This table gives the shear modulus and mean nearest-neighbour distance of 8 crystals of space group Cm. The values come from PET-OMAD-S calculations run in UPET. The mean atomic mass was taken from the formula, not from the calculations.

| crystal | shear modulus (GPa) | mean atomic mass (u) | mean nearest-neighbour distance (Å) |
|---|---|---|---|
| AlIn5As3P3 | 29 | 77 | 2.5031 |
| Sc2AlGaB2N6 | 75 | 24 | 1.7268 |
| Cd4SeS3 | 16 | 78 | 2.5370 |
| HfVSiGe | 43 | 83 | 2.5236 |
| Si6SnC3 | 63 | 32 | 1.9272 |
| ScGa2In3N6 | 57 | 51 | 2.0187 |
| GaIn2AsP2 | 31 | 73 | 2.4531 |
| Al3Ga2In4Sb3As6 | 26 | 83 | 2.5416 |

The shear modulus and the mean nearest-neighbour distance tend to move in opposite directions. Where the shear modulus is higher, the mean nearest-neighbour distance is mostly smaller. HfVSiGe and AlIn5As3P3 go against this tendency. HfVSiGe has the higher shear modulus of the two (43 GPa against 29 GPa). Yet its mean nearest-neighbour distance is larger (2.5236 Å against 2.5031 Å). The shear modulus ranges from 16 GPa for Cd4SeS3 to 75 GPa for Sc2AlGaB2N6. The 3 crystals that contain arsenic have a mean shear modulus of 29 GPa. The other crystals have a mean of 51 GPa.

Whether all of these crystals can be produced is not settled by these calculations. Some are known only as computed structures.